This table contains 12 point defects in crystals that contain tantalum with their maximum shift of a host atom, outward shift of the neighbours and density of states near the Fermi level, calculated with PBE+D3(BJ) in VASP 6.6.1.

```
crystal      crystal structure                                               defect  max. shift of a host atom (Å)  mean outward shift of neighbours (Å)  DOS within 0.4 eV of the Fermi level (states/eV per atom)
HfTaSe4                  P-6m2                         Hf vacancy, cell of 23 atoms                          1.833                                   0.1                                                       0.38
Ta2NbTe4Se2                 Cm    Se-on-Ta antisite (6-fold site), cell of 27 atoms                          0.476                                   0.0                                                       0.41
HfTaSe2S2                   Pm  S vacancy (next to 1 Hf and 2 Ta), cell of 23 atoms                          0.448                                   0.4                                                       0.34
TaWS4                    P-3m1            S vacancy (site 1 of 4), cell of 35 atoms                          0.373                                   0.2                                                       0.29
TaMoSe2S2                 P3m1                  Se-on-Mo antisite, cell of 24 atoms                          0.198                                   0.1                                                       0.50
TaWSeS3                   P3m1                    S-on-W antisite, cell of 24 atoms                          0.144                                   0.1                                                       0.51
TaSnSe2S2                 P3m1                         Ta vacancy, cell of 23 atoms                          0.120                                   0.0                                                       0.30
Ta3NbS8                   Pmm2           Ta vacancy (site 1 of 3), cell of 23 atoms                          0.098                                   0.0                                                       0.59
TaMo3S8                   Pmm2           Mo vacancy (site 3 of 3), cell of 23 atoms                          0.095                                   0.0                                                       0.26
TaW3Se8                  P-6m2           Se vacancy (site 2 of 4), cell of 35 atoms                          0.081                                  -0.1                                                       0.22
TaPtSe2S2                P-3m1                          S vacancy, cell of 23 atoms                          0.036                                   0.0                                                       0.41
Ta2Se3S                   P3m1     S-on-Se antisite (site 3 of 3), cell of 24 atoms                          0.034                                   0.0                                                       0.48
```

Crystals with a larger maximum shift of a host atom tend to have a larger outward shift of the neighbours. One exception: maximum shift of a host atom is 0.476 Å for the Se-on-Ta antisite in Ta2NbTe4Se2 and 0.144 Å for the S-on-W antisite in TaWSeS3, while outward shift of the neighbours is 0.0 Å for the Se-on-Ta antisite in Ta2NbTe4Se2 and 0.1 Å for the S-on-W antisite in TaWSeS3, so the outward shift of the neighbours of the Se-on-Ta antisite in Ta2NbTe4Se2 is smaller despite its larger maximum shift of a host atom. The largest maximum shift of a host atom in the table is that of the Hf vacancy in HfTaSe4 (1.833 Å), the smallest that of the S-on-Se antisite in Ta2Se3S (0.034 Å). Mean maximum shift of a host atom: 0.172 Å for the 9 crystals that contain sulfur, 0.797 Å for the rest.